### Calculated distance to the site's neighbours and change in volume per atom of point defects in crystals that contain tin

The table summarizes PBE results from VASP for the distance to the site's neighbours and change in volume per atom of 14 point defects in crystals that contain tin.

```
crystal    crystal structure                      defect  mean distance to neighbours (Å)  change in volume (%)
Mg4SiSnO8              F-43m                     12.5% P                            2.140                  12.0
SnO2                  rutile                     12.5% F                            2.296                   6.1
HfSn3O8                 Pmmm   P-doped, cell of 24 atoms                            2.420                   5.5
SiGe2Sn                  R3m                    14.3% Bi                            2.759                   1.9
Mg2SnO4                 Imma  Ga-doped, cell of 28 atoms                            1.952                   1.0
Ca2Sn                   Pnma  Sr-doped, cell of 24 atoms                            3.281                   0.5
SnC                     P3m1                     6.67% N                            2.228                   0.5
Si5Ge3Sn2                R3m                    11.1% As                            2.594                   0.2
Nb6SnPb                 Pm-3  In-doped, cell of 32 atoms                            2.989                   0.1
Si2GeSn                 P3m1  Ga-doped, cell of 36 atoms                            2.544                   0.1
Si3GeSnC3                 Cm                     16.7% P                            1.874                  -0.1
Nb3Sn                  Pm-3n                      25% Sb                            2.954                  -0.3
Na6Sn2S7                C2/c  Al-doped, cell of 30 atoms                            2.257                  -2.2
Si5Sn3                    Pm                        5% B                            2.250                  -3.0
```

At one end of the range sits Sr-doped Ca2Sn, with a distance to the site's neighbours of 3.281 Å. At the other end is Si3GeSnC3 with 16.7% P, with 1.874 Å. We find no consistent pattern linking the change in volume per atom to the distance to the site's neighbours in this table. On average, the distance to the site's neighbours comes to 2.202 Å for the 4 crystals that contain oxygen and to 2.573 Å for the others.